### Calculated maximum zone-centre phonon frequency without LO shift, minimum optical phonon frequency and mean nearest-neighbour distance for crystals that contain nitrogen

This page collects the maximum zone-centre phonon frequency without LO shift, minimum optical phonon frequency and mean nearest-neighbour distance of 12 crystals that contain nitrogen, as calculated with PBE in VASP 6.6.1.

| crystal | max. phonon at Γ, no LO shift (cm⁻¹) | min. optical phonon at Γ (cm⁻¹) | mean nearest-neighbour distance (Å) |
|---|---|---|---|
| MgZnPbN2 (P2/c) | 498.0 | −106.9 | 2.238 |
| Sc4GaN5 (I4/mmm) | 679.0 | −60.4 | 2.201 |
| ScBN2 (P3m1) | 1062.2 | 29.5 | 1.698 |
| NaFeN (P6_3mc) | 668.6 | 52.6 | 2.067 |
| ZrTiN (Pmn2_1) | 560.5 | 58.3 | 2.152 |
| SrGeN2 (P4/nmm) | 712.3 | 106.7 | 2.065 |
| AlSbPN (R3m) | 582.4 | 113.4 | 2.144 |
| TiNb2N3 (I4/mmm) | 562.4 | 118.2 | 2.149 |
| Hf3CN2 (I4/mmm) | 568.0 | 126.1 | 2.268 |
| Sc2InN3 (I4/mmm) | 559.0 | 130.1 | 2.238 |
| Al2GaN3 (Cmc2_1) | 706.1 | 173.7 | 1.911 |
| NbMoCN (P3m1) | 638.0 | 193.7 | 2.207 |

Crystals with a larger mean nearest-neighbour distance mostly show a lower maximum zone-centre phonon frequency without LO shift, with some exceptions. One exception is Sc4GaN5 against AlSbPN: Sc4GaN5 has the larger mean nearest-neighbour distance (2.201 Å against 2.144 Å), yet its maximum zone-centre phonon frequency without LO shift is higher, at 679.0 cm⁻¹ compared with 582.4 cm⁻¹. Hf3CN2 has the largest mean nearest-neighbour distance in the table, at 2.268 Å, while ScBN2 has the smallest mean nearest-neighbour distance, at 1.698 Å. As is usual, the table gives imaginary phonon frequencies as negative values. Any structure with such a value is not stable in this form.